**Point defects in crystals that contain arsenic: maximum atomic spin moment and density of states near the Fermi level**

We ran r2SCAN calculations in VASP for 14 point defects in crystals that contain arsenic. The table shows the resulting maximum atomic spin moment and density of states near the Fermi level. The structures were relaxed beforehand with PBEsol.

| crystal | crystal structure | defect | max. spin moment of an atom (μB) | DOS within 0.4 eV of the Fermi level (states/eV per atom) |
|---|---|---|---|---|
| BaMn2As2 | I4/mmm | Sr-doped, cell of 25 atoms | 3.791 | 0.08 |
| SrMn2As2 | P-3m1 | Al-doped, cell of 30 atoms | 3.784 | 0.72 |
| Mn3CuAs2 | P4mm | 25% P | 3.747 | 0.41 |
| LiMnAs | P4/nmm | As vacancy, cell of 23 atoms | 3.688 | 0.56 |
| MnCrAs | P4/nmm | Ti-doped, cell of 24 atoms | 3.530 | 0.65 |
| BaRu2As2 | I4/mmm | 25% Cr | 3.094 | 0.55 |
| Fe2As | P4/nmm | Mn-doped, cell of 24 atoms | 2.747 | 0.77 |
| SrFe2As2 | I4/mmm | As vacancy, cell of 24 atoms | 2.591 | 0.74 |
| AlGaAsN | P3m1 | Fe-doped, cell of 32 atoms | 2.556 | 0.13 |
| ScMnAsO | P4/nmm | Hf-doped, cell of 32 atoms | 2.212 | 0.41 |
| LiFeAs | P4/nmm | 25% Ga | 2.165 | 0.59 |
| Ca3VAs2C | P-6m2 | Ta-doped, cell of 28 atoms | 2.122 | 0.53 |
| CaCo2As2 | I4/mmm | 25% Cu | 0.983 | 0.47 |
| SrCo2As2 | I4/mmm | Co vacancy, cell of 24 atoms | 0.787 | 0.60 |

The maximum atomic spin moment and the density of states near the Fermi level show no clear relation in this table. With 3.791 μB and 3.747 μB, Sr-doped BaMn2As2 and Mn3CuAs2 with 25% P are nearly equal in maximum atomic spin moment. Their density of states near the Fermi level is not: 0.08 states/eV per atom versus 0.41 states/eV per atom. The mean maximum atomic spin moment is 3.459 μB for the 6 crystals that contain manganese and 2.131 μB for the rest.